## Density of states near the Fermi level and distance to the site's neighbours across point defects in crystals that contain yttrium

Table below has 10 point defects in crystals that contain yttrium. Columns: density of states near the Fermi level and distance to the site's neighbours. All values calculated with PBEsol in Quantum ESPRESSO.

| crystal | crystal structure | defect | DOS within 0.4 eV of the Fermi level (states/eV per atom) | mean distance to neighbours (Å) |
|---|---|---|---|---|
| YIn3N4 | Pm-3m | 6.25% C | 0.329 | 2.3567 |
| Y2PCl3 | P4/mmm | S-doped, cell of 24 atoms | 0.132 | 2.7692 |
| YC2 | I4/mmm | O-doped, cell of 24 atoms | 0.260 | 1.3898 |
| YRu2Si2 | I4/mmm | Ge-doped, cell of 25 atoms | 0.521 | 2.4381 |
| YSc5N6 | P-3m1 | Ti-doped, cell of 36 atoms | 0.072 | 2.1565 |
| YCo2 | cubic Laves | 25% Sr | 1.202 | 3.0124 |
| YB2 | P6/mmm | Zr-doped, cell of 24 atoms | 0.316 | 2.6222 |
| YCl | – | 25% S, sheet | 0.897 | 2.5805 |
| LaY2 | P-6m2 | 25% Ca | 1.676 | 3.6568 |
| YZn | CsCl type | Ga-doped, cell of 32 atoms | 0.894 | 3.0477 |

LaY2 with 25% Ca has the largest distance to the site's neighbours in the table, 3.6568 Å. O-doped YC2 has the smallest, 1.3898 Å. Where the distance to the site's neighbours is larger, the density of states near the Fermi level is mostly higher as well. Compare S-doped Y2PCl3 and YIn3N4 with 6.25% C. S-doped Y2PCl3 has the larger distance to the site's neighbours, 2.7692 Å against 2.3567 Å. But its density of states near the Fermi level is lower, 0.132 states/eV per atom against 0.329 states/eV per atom. Zr-doped YB2 also goes against the trend when compared with Ge-doped YRu2Si2. Its distance to the site's neighbours is larger (2.6222 Å vs. 2.4381 Å). Yet its density of states near the Fermi level is lower (0.316 states/eV per atom vs. 0.521 states/eV per atom).